The table lists the band gaps of 6 crystals that contain strontium, calculated with optB86b-vdW in VASP. Crystal structures were relaxed beforehand with LDA. The mean atomic mass is not a calculated quantity. It follows directly from the chemical formula.

| crystal | structure | band gap (eV) | mean atomic mass (u) |
|---|---|---|---|
| SrCaTi4Sn2O12 | I4/mmm | 1.31 | 37 |
| Sr3ZrTi2O9 | P-3m1 | 2.27 | 40 |
| Sr3HfTi2O9 | P-3m1 | 2.31 | 45 |
| Sr3Ti2SnO9 | P-3m1 | 2.65 | 41 |
| Sr3Ti2PbO9 | P-3m1 | 2.69 | 47 |
| SrCaHf4Sn2O12 | I4/mmm | 2.87 | 64 |

SrCaHf4Sn2O12 has the largest band gap in the table (2.87 eV), and SrCaTi4Sn2O12 has the smallest band gap (1.31 eV). In most cases the mean atomic mass is higher where the band gap is larger. Compared with Sr3HfTi2O9, Sr3Ti2SnO9 has a larger band gap (2.65 eV against 2.31 eV), while its mean atomic mass is lower (41 u against 45 u).